# Results for films that contain manganese, maximum atomic spin moment, mean nearest-neighbour distance, density of states near the Fermi level and surface energy

The table below lists maximum atomic spin moment, mean nearest-neighbour distance, density of states near the Fermi level and surface energy for 9 films that contain manganese, all calculated with PBEsol in the unnamed plane-wave code.

```
crystal            crystal structure    film  max. spin moment of an atom (μB)  mean nearest-neighbour distance (Å)  DOS within 0.2 eV of the Fermi level (states/eV per atom)  surface energy (J/m²)
Mn2Fe3(001)                     C2/m  13.3 Å                             3.281                                 2.39                                                       1.14                  3.065
MnNi3(311)                Cu3Au type   6.3 Å                             3.742                                 2.40                                                       1.33                  2.834
MnBe3(111)                Cu3Au type   9.3 Å                             0.376                                 2.20                                                       0.45                  2.738
MnCo2WP2(100)                 Pmn2_1   3.5 Å                             2.822                                 2.30                                                       0.83                  2.523
MnFe2Ni9(0001)                 P-3m1   6.1 Å                             2.956                                 2.44                                                       1.02                  2.451
Mn2P(10-10)                    P-62m  15.6 Å                             2.506                                 2.28                                                       0.86                  2.366
MnCoNiPt(110)                   Pmm2   4.3 Å                             3.545                                 2.43                                                       1.30                  2.078
Mn2CoIrGe2(11-20)              P-6m2   6.2 Å                             3.052                                 2.46                                                       0.77                  1.752
Mn3As2(010)                     C2/m   6.9 Å                             3.086                                 2.39                                                       0.79                  1.387
```

For MnBe3(111) the maximum atomic spin moment is 0.376 μB, the smallest in the set, whereas MnNi3(311) reaches 3.742 μB, the largest. Crystals with a larger maximum atomic spin moment mostly have a higher density of states near the Fermi level as well, though not in every case.

Against the tendency, Mn2CoIrGe2(11-20) and Mn2P(10-10) stand the other way round in density of states near the Fermi level: Mn2CoIrGe2(11-20) has the larger maximum atomic spin moment (3.052 μB vs. 2.506 μB), but a density of states near the Fermi level of 0.77 states/eV per atom, which is lower than 0.86 states/eV per atom. The 3 crystals that contain nickel have a mean maximum atomic spin moment of 3.414 μB, the others one of 2.521 μB.